**Change in volume per atom and density of states near the Fermi level for a set of gallium-doped crystals that contain tin**

The table below lists the change in volume per atom and density of states near the Fermi level of 9 gallium-doped crystals that contain tin, all calculated with LDA in CP2K 2026.2.

```
crystal      crystal structure                      defect  change in volume (%)  DOS within 0.4 eV of the Fermi level (states/eV per atom)
SnSb2Te2Se2               R-3m  Ga-doped, cell of 28 atoms                 −1.50                                                      0.402
Si3Ge3Sn2C2                R3m  Ga-doped, cell of 30 atoms                 −1.95                                                      0.132
SiGe3Sn2                  P3m1  Ga-doped, cell of 24 atoms                 −1.95                                                      0.139
Ge4SnC                    P3m1  Ga-doped, cell of 24 atoms                 −2.56                                                      0.146
TiSnSe4                   P2/m  Ga-doped, cell of 24 atoms                 −1.87                                                      0.374
SiGeSn2                   P3m1  Ga-doped, cell of 32 atoms                  0.24                                                      0.129
Si4Ge5Sn                   R3m  Ga-doped, cell of 40 atoms                  0.25                                                      0.091
SiSn2C                   P-4m2  Ga-doped, cell of 32 atoms                 −1.50                                                      0.177
CdSnSe2                 P4/mmm  Ga-doped, cell of 32 atoms                 −0.12                                                      0.197
```

The density of states near the Fermi level does not follow the change in volume per atom in any recognizable way across these crystals. The density of states near the Fermi level ranges from 0.091 states/eV per atom for Ga-doped Si4Ge5Sn to 0.402 states/eV per atom for Ga-doped SnSb2Te2Se2. Averaged over the 3 crystals that contain selenium, the density of states near the Fermi level is 0.324 states/eV per atom, while the remaining crystals average 0.136 states/eV per atom.